### Computed density of states near the Fermi level and formation energy for crystals of four elements

The values in the table below are the density of states near the Fermi level and formation energy of 10 crystals of four elements, calculated with PBE using GPAW.

```
crystal           DOS within 0.2 eV of the Fermi level (states/eV per atom)  formation energy (eV/atom)
ZrTi2VC4 (Pmmm)                                                       0.323                     −0.7289
Li4Ga2CdPd (R3m)                                                      0.324                     −0.4111
TiPt3Si3Ge (Pm)                                                       0.555                     −0.5591
NiCu2Ag3Sn2 (Pm)                                                      0.387                      0.0464
ZrVMo2Si4 (Pmm2)                                                      0.595                     −0.2789
La2MnFeO6 (R-3)                                                       0.322                     −2.4865
Zr2HfTiN4 (Pmm2)                                                      0.296                     −1.6362
CuAuPd3Sn (P3m1)                                                      0.406                     −0.2969
HfW2MoN4 (P3m1)                                                       0.354                     −0.4989
PdPtTe2Se2 (Pm)                                                       0.414                     −0.3415
```

NiCu2Ag3Sn2 comes out with the highest formation energy in the table (0.0464 eV/atom), and La2MnFeO6 with the lowest formation energy (−2.4865 eV/atom). The density of states near the Fermi level follows the formation energy fairly well, in the sense that crystals whose formation energy is higher mostly have a higher density of states near the Fermi level too. Not every pair fits, though. NiCu2Ag3Sn2 has a formation energy of 0.0464 eV/atom and TiPt3Si3Ge one of −0.5591 eV/atom, so NiCu2Ag3Sn2 is the one with the higher formation energy, and still its density of states near the Fermi level of 0.387 states/eV per atom is lower than the 0.555 states/eV per atom of TiPt3Si3Ge.

It is worth remembering that some of these crystals exist only on paper, and calculations of this kind don't show whether all of them can be made.